### Computed surface energy and electron affinity of selected films with (11-20) faces

This table covers 13 films with (11-20) faces. For each of them it gives the surface energy and electron affinity. The values come from PBEsol calculations run in the unnamed code.

\begin{tabular}{lrrrr}
\hline
crystal & crystal structure & film & surface energy (J/m²) & electron affinity (eV) \\
\hline
CoAs2O6(11-20) & P-31m & 4.8 Å & 1.1 & 5.974 \\
Al3Ga2SbAs4(11-20) & R3m & 6.1 Å & 0.7 & 4.994 \\
Ga3SbAsP(11-20) & P3m1 & 6.1 Å & 0.6 & 4.845 \\
Ga4BSb2As3(11-20) & R3m & 8.0 Å & 0.6 & 4.251 \\
Al4GaSb5(11-20) & R3m & 8.7 Å & 0.6 & 4.199 \\
Al2InAsN2(11-20) & P3m1 & 3.5 Å & 0.6 & 3.808 \\
Mg2Zn2SeS3(11-20) & P3m1 & 5.9 Å & 0.5 & 3.300 \\
CuSiAsS(11-20) & R3m & 3.8 Å & 0.5 & 4.128 \\
In3P2N(11-20) & P3m1 & 7.9 Å & 0.5 & 4.506 \\
Pb5Te2Se2S(11-20) & R3m & 6.6 Å & 0.5 & 4.066 \\
MgZn2CdS4(11-20) & P3m1 & 9.8 Å & 0.5 & 3.728 \\
ZnCdSe2(11-20) & P3m1 & 6.2 Å & 0.3 & 3.911 \\
ScGa3C3(11-20) & P-6m2 & 8.6 Å & -0.1 & 3.723 \\
\hline
\end{tabular}

The table shows a tendency. A larger electron affinity usually comes with a higher surface energy. In3P2N(11-20) and Al2InAsN2(11-20) go against this tendency. In3P2N(11-20) has the larger electron affinity, 4.506 eV against 3.808 eV. Yet its surface energy is lower, 0.5 J/m² against 0.6 J/m². ZnCdSe2(11-20) and Mg2Zn2SeS3(11-20) likewise contradict the tendency. Of the two, ZnCdSe2(11-20) has the larger electron affinity (3.911 eV versus 3.300 eV). The surface energy of ZnCdSe2(11-20) (0.3 J/m²) is still lower than that of Mg2Zn2SeS3(11-20) (0.5 J/m²). CoAs2O6(11-20) has the largest electron affinity of the table, 5.974 eV. Mg2Zn2SeS3(11-20) has the smallest, 3.300 eV. MgZn2CdS4(11-20) and ScGa3C3(11-20) are close in electron affinity, with 3.728 eV and 3.723 eV. They are far apart in surface energy, with 0.5 J/m² and -0.1 J/m². The mean electron affinity is 3.646 eV for the 3 crystals that contain zinc. For the rest it is 4.449 eV.